# Results for crystals that contain ruthenium: mean nearest-neighbour distance, maximum atomic spin moment, density and formation energy

The following table contains the calculated mean nearest-neighbour distance, maximum atomic spin moment, density and formation energy for 14 crystals that contain ruthenium. All values were obtained with vdW-DF-cx in SIESTA 5.4.2.

| crystal | mean nearest-neighbour distance (Å) | max. spin moment of an atom (μB) | density (g/cm³) | formation energy (eV/atom) |
|---|---|---|---|---|
| CrRuO3 (R3c) | 1.946 | 2.1 | 6.810 | -1.53 |
| RuPbO4 (Cmmm) | 2.012 | 1.1 | 7.973 | -0.96 |
| FeRuBi2O6 (C2/m) | 2.040 | 3.0 | 9.157 | -1.14 |
| Na4IrRuO6 (C2) | 2.118 | 1.4 | 5.867 | -1.46 |
| Ba2LaRuO6 (C2/m) | 2.159 | 1.9 | 6.506 | -2.67 |
| Ba2LaRuO6 (P-1) | 2.159 | 1.9 | 6.506 | -2.67 |
| Ba2LaRuO6 (R-3) | 2.163 | 1.9 | 6.506 | -2.67 |
| CoRuSi (half-Heusler) | 2.370 | 0.9 | 7.619 | -0.01 |
| CoNiRu (P3m1) | 2.494 | 1.4 | 10.349 | 0.15 |
| CoRu (CsCl type) | 2.508 | 1.3 | 10.944 | 0.35 |
| FeRu (CsCl type) | 2.538 | 2.5 | 10.358 | 0.19 |
| AgRu3Si2 (P6/mmm) | 2.539 | 0.5 | 8.307 | 0.21 |
| RuPbSe4 (Cmmm) | 2.548 | 0.0 | 6.480 | 0.10 |
| RuMo (CsCl type) | 2.678 | 0.0 | 11.068 | 0.35 |

Averaged over the 3 crystals that contain lanthanum, the formation energy was -2.67 eV/atom, whereas the average over the rest was -0.34 eV/atom. Crystals with a higher formation energy generally had a higher density, although the trend was not strict. Compared with CrRuO3, RuPbSe4 had a higher formation energy (0.10 eV/atom against -1.53 eV/atom) but a lower density (6.480 g/cm³ against 6.810 g/cm³), contrary to the trend.